For 11 crystals that contain tantalum, we calculated the density and volume per atom with PET-OMat-S as implemented in UPET 0.3.1.

| crystal | structure | density (g/cm³) | volume per atom (Å³) |
|---|---|---|---|
| Na2Ta2P3Cl3 | Amm2 | 4.9 | 20.7 |
| Ti5TaAl2C4 | P3m1 | 5.6 | 12.9 |
| K2TaNbO6 | P4/mmm | 5.6 | 13.2 |
| TaVO4 | I-4m2 | 6.4 | 12.8 |
| TiTa2VSi4 | Pmm2 | 7.9 | 15.1 |
| ScTaB2 | Pmn2_1 | 8.5 | 12.1 |
| ScHf2TaO8 | I-4 | 8.8 | 11.2 |
| TaO2 | I4_1/a | 9.8 | 12.0 |
| TaCrMo2N4 | P-6m2 | 10.1 | 9.9 |
| Ta2VC3 | Immm | 11.7 | 10.6 |
| TaNbW2C3 | R3m | 13.5 | 11.9 |

Across the table, the density spans from 4.9 g/cm³ for Na2Ta2P3Cl3 up to 13.5 g/cm³ for TaNbW2C3. There is a tendency for the volume per atom to be smaller where the density is higher. The tendency does not hold for TiTa2VSi4 and Ti5TaAl2C4. Although TiTa2VSi4 has a higher density, 7.9 g/cm³ compared with 5.6 g/cm³, its volume per atom of 15.1 Å³ is larger than the 12.9 Å³ of Ti5TaAl2C4. TiTa2VSi4 is denser than Ti5TaAl2C4 despite a larger volume per atom. Its mean atomic mass is 72 u, whereas that of Ti5TaAl2C4 is 44 u. Density is the ratio of mean atomic mass to volume per atom. The greater mass of TiTa2VSi4 therefore explains its higher density. For the 3 crystals that contain carbon, the mean density is 10.3 g/cm³. The remaining crystals average 7.8 g/cm³. These calculations do not establish that every crystal considered here can be made. Some are known only on paper.